### Computed maximum zone-centre phonon frequency without LO shift, density and minimum optical phonon frequency in crystals that contain palladium

We calculated the maximum zone-centre phonon frequency without LO shift, density and minimum optical phonon frequency of 12 crystals that contain palladium with PET-MAD-S 1.6 in UPET and give the results in the table.

```
crystal	structure	max. phonon at Γ, no LO shift (cm⁻¹)	density (g/cm³)	min. optical phonon at Γ (cm⁻¹)
K2PdC2	P-3m1	1819.97	2.9	66.1
PdSnBr6	R-3	173.71	5.1	52.9
BaZnPdSb2	P4/nmm	170.80	7.3	52.2
Pd2Te2SeS	Pm	245.62	7.3	78.1
LiGa2Pd	Heusler	354.46	7.3	135.8
PdSe	NiAs type	167.39	8.3	82.8
CuAgPdGe	F-43m	167.02	9.9	109.4
PdPtSi2	Pmn2_1	389.18	10.0	60.4
Pd6SiGe2	P-6	311.01	10.1	47.4
Pd2Pb3	P-3m1	102.39	11.5	52.2
PdPt3Si2Ge2	Pm	354.56	11.8	37.7
Ta3Pd2	I4/mmm	177.12	15.0	101.7
```

Sorted by maximum zone-centre phonon frequency without LO shift, the crystals show no clear pattern in their densities. A similar maximum zone-centre phonon frequency without LO shift does not mean a similar density: PdSnBr6 and Ta3Pd2 have maximum zone-centre phonon frequencies without LO shift of 173.71 cm⁻¹ and 177.12 cm⁻¹ but densities of 5.1 g/cm³ and 15.0 g/cm³.